## Single layers: calculated band gap, ionisation energy and electron affinity

The band gap, ionisation energy and electron affinity of 7 single layers were calculated with rSCAN, using VASP 6.6.1, and are collected in the table. Before these calculations, all structures were relaxed with PBE.

| crystal | band gap (eV) | ionisation energy (eV) | electron affinity (eV) |
|---|---|---|---|
| PtTe2 | 0.899 | 5.049 | 4.150 |
| CrPS4 | 1.335 | 6.220 | 4.885 |
| Pt2TeS3 | 1.494 | 6.032 | 4.539 |
| Bi2S3 | 1.674 | 6.143 | 4.469 |
| In2ICl | 2.232 | 5.074 | 2.842 |
| InI | 2.421 | 5.133 | 2.712 |
| H3BrO | 5.846 | 7.882 | 2.036 |

The data show a tendency for the electron affinity to be smaller in crystals whose band gap is larger. Pt2TeS3 and PtTe2 run counter to this trend. The band gap is 1.494 eV for Pt2TeS3 and 0.899 eV for PtTe2, whereas the electron affinity is 4.539 eV and 4.150 eV, so that the electron affinity of Pt2TeS3 is larger despite its larger band gap. H3BrO has the largest band gap in the table (5.846 eV), and PtTe2 the smallest band gap (0.899 eV).